Here we compare 11 crystals of space group Cm. We calculate their band gap and mean nearest-neighbour distance with rVV10, using the unnamed code.

| crystal | band gap (eV) | mean nearest-neighbour distance (Å) |
|---|---|---|
| Ge7SnS8 | 1.27 | 2.49 |
| Ge7SnSe8 | 0.79 | 2.62 |
| ZrSeS | 0.55 | 2.63 |
| Ge7SnTe8 | 0.54 | 2.89 |
| ZnSiSe3 | 0.35 | 2.40 |
| Sc2TeSeS | 0.25 | 2.70 |
| Bi5SbTe9 | 0.19 | 3.14 |
| Al2Ga4As3I3 | 0.00 | 2.59 |
| Ga4Te5Se | 0.00 | 2.76 |
| NbMoSe4 | 0.00 | 2.59 |
| InB2SbN2 | 0.00 | 1.64 |

In the series Ge7SnS8 1.27 eV, Ge7SnSe8 0.79 eV, Ge7SnTe8 0.54 eV, one element moves down a group, and the band gap falls at each step. Knowing the mean nearest-neighbour distance of a crystal in this table tells us little about its band gap. A similar mean nearest-neighbour distance does not guarantee a similar band gap: ZrSeS and Al2Ga4As3I3 give 2.63 Å and 2.59 Å, but 0.55 eV and 0.00 eV.

Whether all of these crystals can be made remains open, since calculations of this kind do not settle it. Some exist only on paper.